Here are 11 crystals of space group P-3m1 with their formation energy, elastic constant C33, minimum direct gap and isotopically pure lattice thermal conductivity at 300 K, all calculated with PBEsol in VASP.

| crystal | formation energy (eV/atom) | C33 (GPa) | minimum direct gap (eV) | lattice thermal conductivity at 300 K, single isotopes (W/(m K)) |
|---|---|---|---|---|
| BaCa2Sb2 | −1.06 | 39.4 | 1.421 | 2.7 |
| BaCaLi2Sb2 | −0.98 | 62.3 | 0.659 | 2.1 |
| NaLi2LaBi2 | −0.73 | 63.0 | 0.809 | 3.2 |
| Ba3SeS2 | −2.12 | 67.3 | 2.053 | 4.1 |
| SrMg2Sb2 | −0.76 | 67.5 | 1.518 | 6.5 |
| Sr2CaSe3 | −2.05 | 78.3 | 2.664 | 8.1 |
| Pb3SeS2 | −0.55 | 83.0 | 0.187 | 1.5 |
| KIrS2 | −0.75 | 111.8 | 1.352 | 20.0 |
| Sr2CaO3 | −2.89 | 183.0 | 3.374 | 7.0 |
| Sc2Ga3InN6 | −0.73 | 423.9 | 1.676 | 6.2 |
| AlGaAg2O4 | −1.69 | 467.9 | 2.284 | 27.5 |

The isotopically pure lattice thermal conductivity at 300 K ranges from 1.5 W/(m K) for Pb3SeS2 up to 27.5 W/(m K) for AlGaAg2O4. As a rule, though not a strict one, a crystal with a larger minimum direct gap also has a higher isotopically pure lattice thermal conductivity at 300 K. Ba3SeS2 and KIrS2 go against this: Ba3SeS2 has the larger minimum direct gap (2.053 eV against 1.352 eV), yet its isotopically pure lattice thermal conductivity at 300 K is lower, 4.1 W/(m K) against 20.0 W/(m K).

Calculations of this kind cannot show that all of these crystals can be made. Some of them exist only on paper.